Below are 9 crystals of space group I4/mmm with their maximum lasting d-shell moment, quasiparticle mass enhancement and maximum instantaneous d-shell moment, as calculated using w2dynamics 1.1.5 on the bands of Quantum ESPRESSO 7.5 with PBEsol+DMFT. Relaxation of the crystal structures had been carried out with r2SCAN beforehand. The calculations assume a paramagnet at 600 K.

| crystal | max. lasting moment of a d shell (μB) | mass enhancement | max. instantaneous moment of a d shell (μB) |
|---|---|---|---|
| HfCo2Si2 | 0.13 | 1.23 | 1.347 |
| ZrCo2Si2 | 0.12 | 1.23 | 1.353 |
| ZrRu2Si2 | 0.02 | 1.07 | 1.417 |
| TiCo2Si2 | 0.16 | 1.26 | 1.625 |
| MoSi2 | 0.00 | 1.05 | 1.664 |
| Ta3Mo2 | 0.09 | 1.05 | 1.718 |
| W2Mo3 | 0.03 | 1.06 | 1.731 |
| Nb2V | 0.45 | 1.26 | 1.916 |
| Cr2Al | 0.28 | 1.33 | 1.950 |

As a general tendency, a larger quasiparticle mass enhancement goes with a larger maximum lasting d-shell moment in this table. Compare ZrRu2Si2 with Ta3Mo2. The quasiparticle mass enhancement of ZrRu2Si2 is larger (1.07 against 1.05), yet its maximum lasting d-shell moment (0.02 μB) is smaller than that of Ta3Mo2 (0.09 μB). Each step in TiCo2Si2 0.16 μB, ZrCo2Si2 0.12 μB, HfCo2Si2 0.13 μB swaps one element for a heavier member of the same group, and maximum lasting d-shell moment follows no single direction.